Crystals of space group R3m: minimum direct gaps

This table holds calculated minimum direct gaps for 15 crystals of space group R3m. The method was PBEsol, run in FLEUR. The geometries come from an earlier relaxation with PBE+D3(BJ). One column is different: the mean atomic mass is taken from the formula, not from the calculations.

| crystal | minimum direct gap (eV) | mean atomic mass (u) |
|---|---|---|
| MoSe2 | 1.54 | 84.63 |
| BiSbTe2S | 0.18 | 123.60 |
| ZnSiN2 | 0.72 | 30.37 |
| GaInSe2 | 0.25 | 85.62 |
| BiSbS3 | 0.30 | 85.38 |
| InTe | 0.16 | 121.21 |
| LiAsNF | 2.36 | 28.72 |
| ScSbTeSe2 | 0.61 | 90.45 |
| LiBiNF | 1.69 | 62.23 |
| InSe | 0.20 | 96.90 |
| GaInS2 | 0.83 | 62.17 |
| SbAsTe2S | 0.32 | 96.79 |
| SnPbP2 | 0.65 | 96.96 |
| WS2 | 1.92 | 82.65 |
| InS | 0.62 | 73.44 |

The largest minimum direct gap belongs to LiAsNF, with 2.36 eV. The smallest minimum direct gap belongs to InTe, with 0.16 eV. Crystals with a larger minimum direct gap tend to have a lower mean atomic mass. The rule is not strict. SnPbP2 is an exception. Its minimum direct gap is larger than that of GaInSe2 (0.65 eV against 0.25 eV). Yet its mean atomic mass is higher: 96.96 u against 85.62 u. The mean minimum direct gap is 1.59 eV for the 3 crystals that contain nitrogen, and 0.63 eV for the rest.